Band gap and elastic constant C11 of crystals that contain gallium

The values in the following table are band gap and elastic constant C11 for 10 crystals that contain gallium, all computed with PBEsol in the unnamed code. Band gaps calculated with PBEsol are usually smaller than measured ones.

```
crystal            band gap (eV)  C11 (GPa)
Al4GaIr5 (P4/mmm)           0.00        329
GaCuHg2Te4 (I-4)            0.00         65
CeGaNi2As (I4mm)            0.00        197
AlGaBi2 (I-42d)             0.00         62
Al2Ga4P3N3 (P3m1)           0.00        198
GaBP2 (P-4m2)               0.23        233
AlGa3Sb4 (P-4m2)            0.28         99
Al3GaIn2P6 (P3m1)           1.11        136
ZnAlGaSe4 (I-4)             1.89         62
ZnGa2O4 (spinel)            2.50        257
```

Knowing the elastic constant C11 of a crystal here says little about its band gap.